Ionisation energy, band gap and electron affinity of films that contain gallium

Below are ionisation energy, band gap and electron affinity of 7 films that contain gallium, calculated with PBE using GPAW. Relaxation was done separately, with PBEsol.

```
crystal           crystal structure                     film  ionisation energy (eV)  band gap (eV)  electron affinity (eV)
ScAlGa2O6(100)                    –  12 Å, Sc at the surface                    6.53            3.6                    2.96
GaN(110)                zinc blende                   14.6 Å                    5.79            1.7                    4.12
GaAlN2(11-20)                  P3m1                    7.9 Å                    5.70            2.2                    3.50
GaIn2N3(11-20)                 P3m1                    3.4 Å                    5.48            1.4                    4.12
AlGaSbP(11-20)                  R3m                    4.1 Å                    5.34            1.7                    3.66
AlGa2As2P(11-20)               P3m1                    7.9 Å                    5.22            1.1                    4.12
GaCuSe2(110)                  I-42d                   17.7 Å                    5.00            0.8                    4.25
```

ScAlGa2O6(100) has the largest band gap (3.6 eV), GaCuSe2(110) the smallest (0.8 eV). Crystals with a larger band gap mostly have a smaller electron affinity. The band gap averages 2.1 eV over the 4 crystals that contain aluminium and 1.3 eV over the rest.